The table lists the density and longitudinal speed of sound of 9 crystals of four elements, as calculated at the PBEsol level with the unnamed code. The possibility of making all of these crystals is not shown by these calculations, and some of the crystals exist only on paper.

```
crystal            density (g/cm³)  longitudinal speed of sound (km/s)
Ba2SrPt3Sb3 (R32)              8.6                                3.34
TiAlCuRh (P4mm)                7.3                                5.99
GaInCu2O4 (C2/m)               6.4                                5.78
NbVCS (R3m)                    6.3                                7.42
TiZn2GeO6 (R3)                 5.9                                7.55
GaIn5SbAs5 (P3m1)              5.6                                3.97
AlGaBSb3 (Imm2)                5.3                                4.62
Cd2Sn2AsP3 (C2)                5.1                                4.44
Ga5AsP3N (Imm2)                4.8                                5.89
```

The extremes of the density are given by Ba2SrPt3Sb3 with 8.6 g/cm³ at the upper end and by Ga5AsP3N with 4.8 g/cm³ at the lower end. Within this table, the density shows no recognisable trend with the longitudinal speed of sound. A pair with closely matching longitudinal speeds of sound is formed by TiAlCuRh (5.99 km/s) and Ga5AsP3N (5.89 km/s). Their densities are nevertheless clearly apart, at 7.3 g/cm³ and 4.8 g/cm³. A mean density of 5.2 g/cm³ is obtained for the 3 crystals that contain arsenic, compared with 6.6 g/cm³ for the rest.